## Results for crystals that contain magnesium: maximum zone-centre phonon frequency without LO shift and density

In SevenNet, we ran SevenNet-0 calculations on 10 crystals that contain magnesium. The table holds the resulting maximum zone-centre phonon frequency without LO shift and density.

```
crystal               max. phonon at Γ, no LO shift (cm⁻¹)  density (g/cm³)
MgRh (CsCl type)                                    228.77            6.899
MgCoNi2C (P4/mmm)                                   462.02            6.405
Mg5CuO6 (Cm)                                        546.15            3.419
MgGeP2 (I-42d)                                      332.40            2.915
MgZn5Te6 (R3)                                       246.00            5.088
LuYMgO4 (I4mm)                                      828.08            6.952
Mg2Cu3O5 (Imm2)                                     512.31            4.801
Mg2Zn3O5 (Imm2)                                     554.27            4.356
MgZnBr4 (Cmmm)                                      276.70            3.933
Sr2MgPb2O7 (P-42_1m)                                599.33            5.574
```

With 6.952 g/cm³, the density of LuYMgO4 is the highest in this table. The density of MgGeP2, 2.915 g/cm³, is the lowest. The maximum zone-centre phonon frequency without LO shift and the density vary here without any evident relation to each other.